The following values of mean nearest-neighbour distance, minimum direct gap, electron affinity and surface energy were obtained from PBE calculations in the unnamed code for 6 films with (110) faces.

| crystal | crystal structure | film | mean nearest-neighbour distance (Å) | minimum direct gap (eV) | electron affinity (eV) | surface energy (J/m²) |
|---|---|---|---|---|---|---|
| BAs(110) | zinc blende | 8.5 Å | 2.04 | 1.3 | 4.727 | 1.5 |
| SnPb3Te3Se(110) | P4/mmm | 9.7 Å | 3.11 | 0.3 | 3.928 | 0.2 |
| MgSiP2(110) | I-42d | 4.1 Å | 2.24 | 1.6 | 4.224 | 0.7 |
| Pb2SeS(110) | P4mm | 15.3 Å | 2.85 | 0.8 | 3.711 | 0.2 |
| HgSe(110) | zinc blende | 8.9 Å | 2.63 | 0.6 | 4.773 | 0.1 |
| ZrGeTe4(110) | Cmc2_1 | 7.7 Å | 2.74 | 0.4 | 4.305 | 0.5 |

On the whole, a larger mean nearest-neighbour distance goes together with a smaller minimum direct gap in this table. One exception concerns MgSiP2(110) and BAs(110). The mean nearest-neighbour distance is larger for MgSiP2(110) (2.24 Å) than for BAs(110) (2.04 Å), while the minimum direct gap of MgSiP2(110), at 1.6 eV, is larger than that of BAs(110), at 1.3 eV. Among the crystals listed, 3 contain selenium. Their mean minimum direct gap is 0.6 eV, compared with 1.1 eV for the rest.